Calculations with SCAN in VASP were carried out for 9 single layers. The table gives the resulting mean nearest-neighbour distance, band gap and effective electron mass.

```
crystal	mean nearest-neighbour distance (Å)	band gap (eV)	electron mass (mₑ)
BN	1.442	5.22	0.934
AlN	1.790	3.43	0.532
GaN	1.839	2.62	0.244
AlGaIn2Te2Se2	2.570	1.50	0.199
AlGaTl2Te2Se2	2.546	1.03	0.182
BiSbTe2S	2.950	0.92	0.106
Bi2Sb2Te4SeS	2.964	0.84	0.105
Sb2Te3	2.911	0.79	0.103
BiSbTe2Se	2.992	0.81	0.103
```

The 6 crystals that contain tellurium have a mean effective electron mass of 0.133 mₑ, compared with 0.570 mₑ for the remaining ones. A larger band gap mostly goes together with a larger effective electron mass in this table.